The density of states near the Fermi level and net spin moment per atom of 15 crystals of four elements were calculated with PBE in GPAW, and the results are collected in the following table. All values refer to crystal structures that had been relaxed with PBEsol in an earlier step. The mean atomic mass is not a result of the calculations but follows directly from the chemical formula.

| crystal | structure | DOS within 0.2 eV of the Fermi level (states/eV per atom) | mean atomic mass (u) | net moment per atom (μB) |
|---|---|---|---|---|
| FeCoPdRh | Pmmm | 1.036 | 81.0 | 1.39 |
| FeCoNiPd | Pmmm | 0.687 | 70.0 | 1.38 |
| MnFeCoNi | Pmmm | 1.336 | 57.1 | 1.02 |
| Mn6ZnInC2 | P4/mmm | 0.940 | 53.4 | 0.99 |
| Mn6ZnAlC2 | P4/mmm | 0.787 | 44.6 | 0.92 |
| FeCu2MoSb2 | P4mm | 1.015 | 87.1 | 0.41 |
| Ba2FeMoO6 | P4/mmm | 0.278 | 52.2 | 0.38 |
| MnAl2FeSn2 | P-4m2 | 0.677 | 67.0 | 0.37 |
| Na2Mn2CS | P4mm | 0.620 | 33.3 | 0.35 |
| Cr4AlPbC2 | P-6m2 | 0.920 | 58.3 | 0.31 |
| In2Co3Ag3Bi2 | Pmm2 | 0.507 | 114.8 | 0.25 |
| ZrTi2CrN4 | P2/m | 0.484 | 36.9 | 0.18 |
| VMnAl2B2 | Amm2 | 0.429 | 30.2 | 0.11 |
| ReWPb2O6 | Fm-3m | 0.384 | 88.0 | 0.08 |
| Ba2CuI2Cl4 | I4/mmm | 0.237 | 81.5 | 0.03 |

- The largest net spin moment per atom in the table belongs to FeCoPdRh (1.39 μB), the smallest net spin moment per atom to Ba2CuI2Cl4 (0.03 μB).
- A higher density of states near the Fermi level is, for most entries, accompanied by a larger net spin moment per atom.
- One exception concerns FeCu2MoSb2 and FeCoNiPd. The density of states near the Fermi level is higher for FeCu2MoSb2 (1.015 states/eV per atom) than for FeCoNiPd (0.687 states/eV per atom), whereas the net spin moment per atom is smaller for FeCu2MoSb2 (0.41 μB) than for FeCoNiPd (1.38 μB).
- A similar density of states near the Fermi level does not imply a similar net spin moment per atom: FeCoNiPd and MnAl2FeSn2 agree closely in density of states near the Fermi level (0.687 states/eV per atom and 0.677 states/eV per atom), yet their net spin moments per atom are 1.38 μB and 0.37 μB.
- The mean net spin moment per atom is 1.01 μB for the 4 crystals that contain cobalt and 0.38 μB for all other crystals in the table.